What follows is a table of 12 crystals that contain oxygen together with their elastic constant C33, mean nearest-neighbour distance and shear modulus. The values are not measured but calculated, using SevenNet-l3i5 as implemented in SevenNet.

```json
[
  {"crystal": "Al2O3", "structure": "R-3c", "C33 (GPa)": 448, "mean nearest-neighbour distance (Å)": 1.874, "shear modulus (GPa)": 141.64},
  {"crystal": "Mg2SiGeO6", "structure": "R3", "C33 (GPa)": 306, "mean nearest-neighbour distance (Å)": 1.867, "shear modulus (GPa)": 101.30},
  {"crystal": "NaLaTi2O6", "structure": "P4/mmm", "C33 (GPa)": 305, "mean nearest-neighbour distance (Å)": 2.100, "shear modulus (GPa)": 86.33},
  {"crystal": "Zn2Ga2O5", "structure": "P6_3/mmc", "C33 (GPa)": 281, "mean nearest-neighbour distance (Å)": 1.974, "shear modulus (GPa)": 45.82},
  {"crystal": "LaYAl2O6", "structure": "P-3m1", "C33 (GPa)": 258, "mean nearest-neighbour distance (Å)": 1.960, "shear modulus (GPa)": 53.74},
  {"crystal": "Sr2MnSnO6", "structure": "P-3m1", "C33 (GPa)": 242, "mean nearest-neighbour distance (Å)": 2.093, "shear modulus (GPa)": 17.86},
  {"crystal": "LiAlSn2O6", "structure": "R3", "C33 (GPa)": 242, "mean nearest-neighbour distance (Å)": 1.988, "shear modulus (GPa)": 77.06},
  {"crystal": "ScInO3", "structure": "R-3", "C33 (GPa)": 216, "mean nearest-neighbour distance (Å)": 2.098, "shear modulus (GPa)": 65.38},
  {"crystal": "Ba2GePbO6", "structure": "P4/mmm", "C33 (GPa)": 206, "mean nearest-neighbour distance (Å)": 2.176, "shear modulus (GPa)": 73.42},
  {"crystal": "Ba2SrO3", "structure": "P-3m1", "C33 (GPa)": 132, "mean nearest-neighbour distance (Å)": 2.720, "shear modulus (GPa)": 39.49},
  {"crystal": "SrMg2CO", "structure": "P3m1", "C33 (GPa)": 100, "mean nearest-neighbour distance (Å)": 2.268, "shear modulus (GPa)": 35.98},
  {"crystal": "BaPd4O8", "structure": "R-3m", "C33 (GPa)": 79, "mean nearest-neighbour distance (Å)": 2.116, "shear modulus (GPa)": 31.41}
]
```

A tendency can be seen between the two properties, in that a larger mean nearest-neighbour distance usually comes with a lower elastic constant C33. The tendency does not hold everywhere. Compared with LiAlSn2O6, NaLaTi2O6 has the larger mean nearest-neighbour distance (2.100 Å against 1.988 Å) but an elastic constant C33 that is higher, 305 GPa against 242 GPa.